Calculated elastic constant C11, maximum zone-centre phonon frequency without LO shift and formation energy of crystals that contain titanium

Using UPET at the PET-OMat-S level, we obtain the elastic constant C11, maximum zone-centre phonon frequency without LO shift and formation energy of 10 crystals that contain titanium, listed in the table.

| crystal | structure | C11 (GPa) | max. phonon at Γ, no LO shift (cm⁻¹) | formation energy (eV/atom) |
|---|---|---|---|---|
| TiAg2Au | P4/mmm | 112.53 | 190 | 0.00 |
| TiTaAl2 | P4/mmm | 262.60 | 305 | −0.32 |
| TiTlCuN2 | P-4m2 | 156.21 | 494 | −0.32 |
| Ti2Ru2CN | I-4m2 | 384.15 | 600 | −0.38 |
| HfTiCu2Ge2 | I4mm | 204.13 | 256 | −0.44 |
| TiCrWN3 | P3m1 | 416.95 | 580 | −0.71 |
| Ti4AlSiC2 | P-6m2 | 289.83 | 636 | −0.78 |
| YTi2N | P6_3/mmc | 147.85 | 520 | −0.78 |
| ZrTi2CN2 | P3m1 | 448.50 | 621 | −1.47 |
| HfTi2CN2 | I4/mmm | 457.91 | 633 | −1.47 |

The elastic constant C11 spans from 112.53 GPa for TiAg2Au to 457.91 GPa for HfTi2CN2. The elastic constant C11 and the maximum zone-centre phonon frequency without LO shift tend to move together: where the elastic constant C11 is higher, the maximum zone-centre phonon frequency without LO shift is usually higher too. A comparison of TiTaAl2 and YTi2N runs against this tendency. TiTaAl2 has the higher elastic constant C11 of the two (262.60 GPa against 147.85 GPa), while its maximum zone-centre phonon frequency without LO shift (305 cm⁻¹) is lower than that of YTi2N (520 cm⁻¹). The 4 crystals that contain carbon have a mean elastic constant C11 of 395.10 GPa, and the others have one of 216.71 GPa.